For 11 crystals of space group P3m1 that contain germanium, we calculated the longitudinal speed of sound and bulk modulus with PET-OMat-S, using UPET, and collect the results in the following table.

| crystal | longitudinal speed of sound (km/s) | bulk modulus (GPa) |
|---|---|---|
| GeSn2Te2Se | 2.9 | 29 |
| Li18Si3Ge5 | 5.5 | 36 |
| Si2Ge3Pb | 4.2 | 52 |
| GePb3C2 | 3.0 | 53 |
| EuGeN2 | 3.9 | 83 |
| Si3Ge2SnC2 | 6.2 | 93 |
| TaGe2B | 4.2 | 94 |
| Mn2CoCuGeSn | 4.0 | 94 |
| ZnGeN2 | 6.6 | 142 |
| TaGeC2 | 5.6 | 177 |
| TiCo6Si3Ge3 | 6.8 | 185 |

At the two ends of the range in longitudinal speed of sound are TiCo6Si3Ge3, with 6.8 km/s, and GeSn2Te2Se, with 2.9 km/s. Looking down the table, one sees that the longitudinal speed of sound mostly follows the bulk modulus: crystals with a higher bulk modulus usually have a higher longitudinal speed of sound. A comparison of EuGeN2 with Li18Si3Ge5 runs against this tendency: EuGeN2 has a higher bulk modulus (83 GPa against 36 GPa), and yet its longitudinal speed of sound, 3.9 km/s, is lower than the 5.5 km/s of Li18Si3Ge5.